Surface energy and mean nearest-neighbour distance for a set of films with (100) faces

The surface energy and mean nearest-neighbour distance given here for 12 films with (100) faces were calculated, with rigid-ion Morse as the method and LAMMPS as the code.

| crystal | crystal structure | film | surface energy (J/m²) | mean nearest-neighbour distance (Å) |
|---|---|---|---|---|
| MgSiO3(100) | C2/m | 18.5 Å | 0.886 | 1.696 |
| BaCaZr2O6(100) | Imm2 | 5.8 Å | 1.765 | 2.135 |
| ScAlO3(100) | C2/m | 12.3 Å | 1.005 | 1.809 |
| Mg2SnO4(100) | Pbam | 13.0 Å | 1.744 | 2.002 |
| Mg4ZnO5(100) | C2/m | 17.2 Å | 2.871 | 2.041 |
| Mg2Sn3O8(100) | C2/m | 4.9 Å | 0.621 | 1.990 |
| Ba2ZrO4(100) | I4/mmm | 8.3 Å | 1.195 | 2.262 |
| Sc2O3(100) | C2/m | 11.3 Å | 1.702 | 2.096 |
| ZrTiO4(100) | C2/m | 15.2 Å | 1.631 | 1.958 |
| GeSnO4(100) | Pmn2_1 | 6.2 Å | 2.003 | 1.797 |
| SiGeO4(100) | Cmmm | 12.1 Å | 1.967 | 1.768 |
| MgZn2O3(100) | C2/m | 13.4 Å | 1.957 | 2.053 |

In this table, the surface energy and the mean nearest-neighbour distance show no clear relation.